Calculations with PBEsol in the unnamed plane-wave code give the density of states near the Fermi level, formation energy and lattice parameter a of the 6 crystals of space group Im-3m listed in the table below.

| crystal | DOS within 0.2 eV of the Fermi level (states/eV per atom) | formation energy (eV/atom) | a (Å) |
|---|---|---|---|
| TiNi4Ge3 | 0.72 | -0.311 | 5.83 |
| Mn3AlPt4 | 0.57 | -0.403 | 6.14 |
| V3W5 | 0.53 | -0.091 | 6.16 |
| W7Mo | 0.47 | -0.008 | 6.30 |
| Ta3W5 | 0.47 | -0.103 | 6.39 |
| Nb3W5 | 0.44 | -0.062 | 6.39 |

On the whole, the density of states near the Fermi level is lower where the lattice parameter a is larger. This is a tendency, not a strict law. Along the series V3W5 0.53 states/eV per atom, Nb3W5 0.44 states/eV per atom, Ta3W5 0.47 states/eV per atom, in which a single element moves down its group, the density of states near the Fermi level does not change monotonically.